The table below lists the band gap, density, maximum zone-centre phonon frequency without LO shift and lattice parameter a of 10 crystals with the zinc-blende structure. All values were calculated with vdW-DF-C09 using SIESTA.

| crystal | band gap (eV) | density (g/cm³) | max. phonon at Γ, no LO shift (cm⁻¹) | a (Å) |
|---|---|---|---|---|
| InSb | 0.0 | 5.56 | 179.3 | 6.5620 |
| GaBi | 0.0 | 7.10 | 179.9 | 6.3888 |
| CdSe | 0.6 | 5.51 | 180.6 | 6.1320 |
| InAs | 0.0 | 5.49 | 218.2 | 6.1235 |
| GaSb | 0.0 | 5.42 | 225.7 | 6.1685 |
| GaAs | 0.3 | 5.16 | 267.7 | 5.7090 |
| AlSb | 1.3 | 4.15 | 318.9 | 6.1994 |
| GaP | 1.6 | 4.03 | 356.6 | 5.4937 |
| GaN | 1.7 | 6.00 | 541.0 | 4.5247 |
| AlN | 3.2 | 3.20 | 650.5 | 4.3968 |

There is a tendency in the table for the band gap to be larger where the maximum zone-centre phonon frequency without LO shift is higher. GaSb and CdSe are one example that goes against this tendency. GaSb has the higher maximum zone-centre phonon frequency without LO shift (225.7 cm⁻¹ against 180.6 cm⁻¹), but its band gap is smaller: 0.0 eV against 0.6 eV.